Listed below are 12 crystals that contain nitrogen with their density, Young's modulus, bulk modulus and formation energy, as obtained from PET-OMAD-S calculations in UPET.

| crystal | density (g/cm³) | Young's modulus (GPa) | bulk modulus (GPa) | formation energy (eV/atom) |
|---|---|---|---|---|
| GaInAsN (I2_12_12_1) | 6.17 | 117 | 93.6 | -0.1303 |
| Al3AsPN (Imm2) | 3.25 | 123 | 100.3 | -0.5736 |
| NaScZn4N4 (P2/m) | 5.70 | 196 | 126.2 | -0.3946 |
| Sc4InB2N7 (Cm) | 4.33 | 177 | 134.3 | -1.0980 |
| HfSi4GeN8 (Pm) | 4.79 | 141 | 197.5 | -1.0329 |
| Sc2HfN3 (Immm) | 7.70 | 414 | 211.4 | -2.1316 |
| GaInB2N4 (P3m1) | 5.76 | 208 | 215.9 | -0.2467 |
| HfTi4CN4 (R3m) | 7.38 | 406 | 251.6 | -1.7623 |
| TiTaNbCN2 (Pm) | 9.02 | 346 | 253.5 | -1.0322 |
| ZrNbN2 (Pmm2) | 7.78 | 392 | 262.0 | -1.4732 |
| MgZn3W4N8 (C2/m) | 11.35 | 282 | 266.8 | -0.5976 |
| TaNbN2 (P4/mmm) | 11.96 | 404 | 351.6 | -1.1413 |

A tendency is seen for the density to be higher where the bulk modulus is higher. An exception to this tendency is Sc4InB2N7: its bulk modulus is higher than that of GaInAsN (134.3 GPa against 93.6 GPa), yet its density is lower (4.33 g/cm³ against 6.17 g/cm³).